## Crystals of two elements, calculated elastic constant C12 and density

The table lists elastic constant C12 and density for 12 crystals of two elements, calculated with PBE in the unnamed code.

<table>
<tr><th>crystal</th><th>C12 (GPa)</th><th>density (g/cm³)</th></tr>
<tr><td>WC (P6_3mc)</td><td>189</td><td>12.7</td></tr>
<tr><td>FePd (CsCl type)</td><td>178</td><td>9.5</td></tr>
<tr><td>MgPd3 (Cu3Au type)</td><td>117</td><td>9.1</td></tr>
<tr><td>PbTe (rock salt)</td><td>6</td><td>7.8</td></tr>
<tr><td>ZrTe (WC type)</td><td>58</td><td>7.5</td></tr>
<tr><td>TiZn3 (Cu3Au type)</td><td>87</td><td>6.7</td></tr>
<tr><td>GeO2 (rutile)</td><td>141</td><td>5.9</td></tr>
<tr><td>Sn3N4 (P6_3/m)</td><td>98</td><td>5.7</td></tr>
<tr><td>ZrO2 (P4_2/mnm)</td><td>166</td><td>5.2</td></tr>
<tr><td>Al2O3 (R-3c)</td><td>149</td><td>3.9</td></tr>
<tr><td>Ge3P4 (P6_3/m)</td><td>37</td><td>3.4</td></tr>
<tr><td>Si3N4 (P6_3/m)</td><td>181</td><td>3.1</td></tr>
</table>

The elastic constant C12 does not follow the density in any clear way here. Of all entries, WC has the highest density and Si3N4 the lowest density, at 12.7 g/cm³ and 3.1 g/cm³.